We calculated maximum shift of a host atom and defect formation energy for 16 cadmium vacancies. The method was MACE-MPA-0. The program was MACE. The results are listed below.

```
crystal,crystal structure,defect,max. shift of a host atom (Å),defect formation energy (eV)
Cd2SeSO8,Pm,"Cd vacancy (site 2 of 2), cell of 23 atoms",0.14,5.67
Zn3Cd3SeS5,P3m1,"Cd vacancy (site 1 of 3), cell of 35 atoms",0.20,3.00
Cd5Se2S3,R3m,"Cd vacancy (site 5 of 5), cell of 29 atoms",0.19,2.89
Cd6TeSe2S3,P3m1,"Cd vacancy (site 1 of 6), cell of 35 atoms",0.18,2.74
Lu2CdS4,spinel,"Cd vacancy, cell of 27 atoms",0.05,2.63
CdS,I-4m2,"Cd vacancy, +2% biaxial strain in the (001) plane, cell of 31 atoms",0.15,2.63
In2CdSe4,P-42m,"Cd vacancy, cell of 27 atoms",0.83,2.62
ZnCd3S4,P-43m,"Cd vacancy, cell of 31 atoms",0.16,2.53
Cd6TeSe5,Cm,"Cd vacancy (site 6 of 6), cell of 23 atoms",0.26,2.13
Al2CdSe4,spinel,"Cd vacancy, cell of 27 atoms",0.10,1.86
CdCu2SnS4,I-42m,"Cd vacancy, cell of 31 atoms",0.13,1.82
Cd3Te2Se,P6_3mc,"Cd vacancy (next to 4 Te), cell of 35 atoms",0.29,1.78
NaCdP,P6_3mc,"Cd vacancy, cell of 23 atoms",0.44,1.75
Cd2Sn2Sb3P,C2,"Cd vacancy, cell of 31 atoms",0.46,1.01
CdCuSb,half-Heusler,"Cd vacancy, cell of 23 atoms",0.05,0.41
CdTe,zinc blende,"Cd vacancy, cell of 31 atoms",0.18,0.31
```

Sorting by defect formation energy gives no clear order in maximum shift of a host atom.

The defects here are neutral. Atoms are exchanged with the pure elements in computing their energies.